Here are 11 crystals that contain calcium with their net spin moment per atom and formation energy. These values come from PBE+U calculations run in VASP 6.6.1. Only the mean atomic mass is not a result of the calculations, since it is just the formula weight divided by the number of atoms.

```
crystal               net moment per atom (μB)  formation energy (eV/atom)  mean atomic mass (u)
Ca3Gd4Pt4Sn13 (P4/m)                     1.201                      -0.666                   128
CaVMn2O7 (Pmmn)                          0.636                      -2.145                    28
CaV2CoO7 (P2_1)                          0.455                      -2.358                    28
Ba2CaNi3O6 (Fmmm)                        0.333                      -2.013                    49
CaVCuF6 (P-31c)                          0.222                      -3.079                    30
CaNiP2O7 (P-1)                           0.182                      -2.739                    25
Ca2MnO4 (I4_1/acd)                       0.000                      -2.766                    28
Ca3Fe2O6 (I4/mmm)                        0.000                      -2.579                    30
Ca2ScFe3O8 (P4/mmm)                      0.000                      -2.508                    30
CaCr2Si2O8 (P-3c1)                       0.000                      -2.778                    25
CaFeCuF7 (C2/c)                          0.000                      -2.849                    29
```

Among the 3 crystals that contain iron, the mean net spin moment per atom is 0.000 μB. The remaining crystals give 0.379 μB. Net spin moment per atom and formation energy broadly move in the same direction in this set: a larger net spin moment per atom tends to come with a higher formation energy. Compare CaVCuF6 with Ca3Fe2O6. Although CaVCuF6 has the larger net spin moment per atom, 0.222 μB against 0.000 μB, its formation energy of -3.079 eV/atom is lower than that of Ca3Fe2O6, -2.579 eV/atom.